The numbers below are calculated, not measured: change in volume per atom, maximum gap near the Fermi level and distance to the site's neighbours for 12 point defects in crystals that contain phosphorus, obtained with r2SCAN+D3(BJ) in the unnamed plane-wave code.

| crystal | crystal structure | defect | change in volume (%) | max. gap near the Fermi level (eV) | mean distance to neighbours (Å) |
|---|---|---|---|---|---|
| AlB2PN2 | Cm | 5% O | -1.85 | 0.77 | 1.4157 |
| AsPO4 | Pnma | V-doped, cell of 48 atoms | 1.71 | 3.55 | 1.7084 |
| Mg2PN3 | Cmc2_1 | 25% As | 2.74 | 4.04 | 1.7776 |
| GaP | zinc blende | Re-doped, cell of 32 atoms | -0.24 | 0.95 | 2.2863 |
| BP | wurtzite | Sn-doped, cell of 72 atoms | 2.56 | 1.07 | 2.3270 |
| CdSiP2 | I-42d | Ga-doped, cell of 32 atoms | 0.81 | 1.55 | 2.3329 |
| Al3CuP2Se2 | P-4m2 | S-doped, cell of 32 atoms | -0.47 | 0.94 | 2.4213 |
| Al2AsP | P3m1 | Se-doped, cell of 48 atoms | 0.20 | 1.32 | 2.5293 |
| ZnSnP2 | I-42d | Se-doped, cell of 40 atoms | 0.01 | 0.93 | 2.5422 |
| Al2PBrCl2 | P2/m | Zr-doped, cell of 24 atoms | 2.14 | 1.11 | 2.5627 |
| Al4As3P | Amm2 | Sn-doped, cell of 64 atoms | 0.60 | 1.63 | 2.5850 |
| AlP | zinc blende | 3.7% Br | 0.59 | 1.89 | 2.7106 |

The largest maximum gap near the Fermi level in the table belongs to Mg2PN3 with 25% As (4.04 eV). The smallest belongs to AlB2PN2 with 5% O (0.77 eV). Change in volume per atom and maximum gap near the Fermi level broadly move in the same direction in this set: a larger change in volume per atom tends to come with a larger maximum gap near the Fermi level. For Sn-doped BP and AlP with 3.7% Br, the change in volume per atom is 2.56 % and 0.59 %, and the maximum gap near the Fermi level is 1.07 eV and 1.89 eV. Here the crystal with the larger change in volume per atom has the smaller maximum gap near the Fermi level, against the tendency. Likewise, Zr-doped Al2PBrCl2 does not follow the pattern when compared with Sn-doped Al4As3P. Its change in volume per atom is larger, at 2.14 % against 0.60 %, while its maximum gap near the Fermi level, at 1.11 eV, is smaller than that of Sn-doped Al4As3P, which is 1.63 eV.